## Results for films that contain nickel: surface energy, work function and net spin moment per atom

Listed here are surface energy, work function and net spin moment per atom for 7 films that contain nickel. They were obtained from calculations with VASP at the r2SCAN level.

```
crystal          crystal structure    film  surface energy (J/m²)  work function (eV)  net moment per atom (μB)
Ni4Pd(100)                    C2/m  10.8 Å                    2.0               4.610                      0.69
NiAsO4(100)                 I4_1md   9.3 Å                    0.7               7.573                      0.17
InNi3(0001)               P6_3/mmc   6.2 Å                    1.6               4.663                      0.37
FeNi(001)                     Pmma   4.3 Å                    2.1               4.661                      1.90
Fe6Co5Ni(010)                 Cmmm  17.8 Å                    2.5               4.834                      2.31
FeCo4Ni4(001)               I4/mmm   6.9 Å                    2.5               4.616                      1.48
FeCo8Ni3(10-10)              P-31m   7.4 Å                    2.6               4.392                      1.65
```

There is a tendency for the net spin moment per atom to be larger in crystals whose surface energy is higher, with some exceptions. The tendency does not hold for FeCo4Ni4(001) compared with FeNi(001). With a higher surface energy (2.5 J/m², against 2.1 J/m² for FeNi(001)), FeCo4Ni4(001) has a smaller net spin moment per atom, 1.48 μB against 1.90 μB.